# Films with (11-20) faces: calculated band gap, surface energy and mean nearest-neighbour distance

The following values of band gap, surface energy and mean nearest-neighbour distance for 18 films with (11-20) faces are calculated, not measured. The calculations used LDA as implemented in VASP.

```
crystal            crystal structure    film  band gap (eV)  surface energy (J/m²)  mean nearest-neighbour distance (Å)
K2BrCl(11-20)                   R-3m   6.6 Å          3.855                    0.3                               3.0470
LiNbO3(11-20)                    R3c  10.1 Å          3.082                    1.4                               1.8692
Cd2TeS(11-20)                   P3m1   4.3 Å          2.248                    0.3                               2.5019
Zn2CdTe3(11-20)                 P3m1   4.3 Å          2.175                    0.3                               2.5672
CsICl2(11-20)                   R-3m   9.0 Å          1.992                    0.1                               2.7607
MgZn2O3(11-20)                  P3m1   6.4 Å          1.843                    1.4                               1.8818
Al2In3AsP4(11-20)                R3m   4.0 Å          1.803                    0.7                               2.3758
InSb(11-20)                 wurtzite  11.4 Å          0.797                    0.5                               2.7815
AlGaSbAs(11-20)                  R3m   8.3 Å          0.739                    0.7                               2.4731
Al3GaAsP3(11-20)                 R3m   5.8 Å          0.321                    1.1                               2.3396
MgZnO2(11-20)                   R-3m   4.5 Å          0.290                    2.2                               1.9918
NbAlN2(11-20)                   R-3m   5.7 Å          0.000                    3.2                               1.9683
InAlN2(11-20)                   R-3m   6.1 Å          0.000                    2.0                               1.9638
SnPbSb2(11-20)                 P-6m2  10.3 Å          0.000                    0.4                               2.9232
TaWN2(11-20)                    P3m1   9.0 Å          0.000                    1.5                               1.9905
MoP(11-20)                   WC type   6.4 Å          0.000                    2.8                               2.3838
InAg2(11-20)                     R3m   6.1 Å          0.000                    0.9                               2.7301
Li5InTl(11-20)                   R3m  11.4 Å          0.000                    0.8                               2.6864
```

The highest surface energy here belongs to NbAlN2(11-20) (3.2 J/m²), and the lowest to CsICl2(11-20) (0.1 J/m²). Crystals with a higher surface energy generally have a smaller mean nearest-neighbour distance, though not without exception.

MoP(11-20) and LiNbO3(11-20) run against this trend. The surface energy of MoP(11-20) is higher (2.8 J/m² versus 1.4 J/m²), while its mean nearest-neighbour distance is larger (2.3838 Å versus 1.8692 Å). Crystals that contain nitrogen, of which there are 3, have a mean surface energy of 2.2 J/m². The rest average 0.9 J/m².